The table below lists the lattice parameter a and density of states near the Fermi level of 6 crystals of space group P4/mmm that contain silver, calculated with optB88-vdW in VASP.

\begin{tabular}{lrr}
\hline
crystal & a (Å) & DOS within 0.2 eV of the Fermi level (states/eV per atom) \\
\hline
Cu5Ag & 2.69 & 0.299 \\
AgPt5 & 2.81 & 1.503 \\
Al5Ag & 2.90 & 0.380 \\
AgAu & 2.91 & 0.295 \\
Al3NiAg2 & 2.96 & 0.289 \\
In5Ag & 3.32 & 0.448 \\
\hline
\end{tabular}

The density of states near the Fermi level does not follow the lattice parameter a in any obvious pattern here.